This entry recorded the band gap, electron affinity and mean nearest-neighbour distance of 10 films with (10-10) faces. All values were calculated at the PBEsol level with VASP.

```
crystal            crystal structure                     film  band gap (eV)  electron affinity (eV)  mean nearest-neighbour distance (Å)
TiSiC2(10-10)                 P6_3mc                    8.4 Å           0.63                   4.388                                1.896
GaN(10-10)                         –   8 Å, Ga at the surface           1.64                   4.096                                1.872
Ga3AsP2(10-10)                     –  10 Å, As at the surface           0.90                   3.857                                2.346
ScAl3In2N6(10-10)               P31m                   14.8 Å           1.66                   3.758                                1.926
Y2Sc4Ga3N9(10-10)                  –    8 Å, Y at the surface           0.94                   3.351                                2.021
HfSiO4(10-10)                 P6_3mc                    5.1 Å           4.64                   3.037                                1.693
AlN(10-10)                  P6_3/mmc                   14.3 Å           1.88                   2.785                                1.893
Sc5AlN6(10-10)                  P31m                    5.4 Å           0.98                   2.092                                2.012
Li3N(10-10)                   P6/mmm                   12.5 Å           0.92                   1.900                                2.005
BN(10-10)                   wurtzite                    4.4 Å           4.58                   1.233                                1.418
```

The band gap ranged from 0.63 eV for TiSiC2(10-10) to 4.64 eV for HfSiO4(10-10). Crystals with a larger mean nearest-neighbour distance tended to have a smaller band gap. The tendency did not hold for Y2Sc4Ga3N9(10-10) and TiSiC2(10-10). With a larger mean nearest-neighbour distance (2.021 Å against 1.896 Å), Y2Sc4Ga3N9(10-10) nevertheless had the larger band gap of the two (0.94 eV against 0.63 eV).